We report calculated Fermi velocity and minimum optical phonon frequency for 6 crystals that contain iridium. Calculations used PBEsol in GPAW.

\begin{tabular}{lrrr}
\hline
crystal & structure & mean Fermi velocity (×10⁵ m/s) & min. optical phonon at Γ (cm⁻¹) \\
\hline
Al2PtIr & P4/mmm & 5.4 & 93.0 \\
AlCoCuIr & F-43m & 2.7 & 166.4 \\
LiSc2Ir & Heusler & 4.0 & 153.4 \\
TaCo2Ir & P4/mmm & 3.1 & 128.7 \\
Sc2ZnIr & Heusler & 5.2 & 94.5 \\
CoIrRuW & Pmmm & 4.7 & 99.4 \\
\hline
\end{tabular}

AlCoCuIr has the highest minimum optical phonon frequency in the table (166.4 cm⁻¹), and Al2PtIr has the lowest minimum optical phonon frequency (93.0 cm⁻¹). A higher minimum optical phonon frequency is mostly accompanied by a lower Fermi velocity. Compared with TaCo2Ir, LiSc2Ir has a higher minimum optical phonon frequency (153.4 cm⁻¹ against 128.7 cm⁻¹), while its Fermi velocity is higher (4.0 ×10⁵ m/s against 3.1 ×10⁵ m/s).